Below are 12 crystals of space group P2/m that contain platinum with their density and bulk modulus. All values were calculated in MACE 0.3.16 at the MACE-MPA-0 level. Calculations of this kind say nothing about whether each crystal can actually be made, and some of them are known only on paper.

| crystal | density (g/cm³) | bulk modulus (GPa) |
|---|---|---|
| Co3PtTe4 | 9.592 | 96 |
| PdPtS2 | 7.909 | 110 |
| CoHgPt2O4 | 11.560 | 124 |
| Nb12AlAgPt2 | 9.635 | 171 |
| Pt3RhO8 | 10.214 | 172 |
| NiAu2Pt | 17.051 | 172 |
| Fe5Co2NiPt2 | 11.080 | 186 |
| Co4Ni8PdPt | 10.133 | 205 |
| Co4PdPt2Rh | 12.881 | 214 |
| Co4PdPt2Ru | 12.943 | 215 |
| Fe3NiPt3Ir | 14.977 | 225 |
| NiPtMo2 | 12.736 | 231 |

Where the bulk modulus is higher, the density tends to be higher as well. Compare NiPtMo2 with NiAu2Pt: NiPtMo2 has the higher bulk modulus (231 GPa against 172 GPa) but the lower density (12.736 g/cm³ against 17.051 g/cm³). The same happens with Co4Ni8PdPt against CoHgPt2O4. Co4Ni8PdPt shows the higher bulk modulus, 205 GPa to 124 GPa, while its density of 10.133 g/cm³ is lower than the 11.560 g/cm³ of CoHgPt2O4. Range of density: from 7.909 g/cm³ for PdPtS2 up to 17.051 g/cm³ for NiAu2Pt. The bulk modulus hardly differs between Nb12AlAgPt2 (171 GPa) and NiAu2Pt (172 GPa), yet the density does: 9.635 g/cm³ against 17.051 g/cm³. Averaged over the 5 crystals that contain nickel, the density is 13.195 g/cm³. The remaining crystals average 10.676 g/cm³.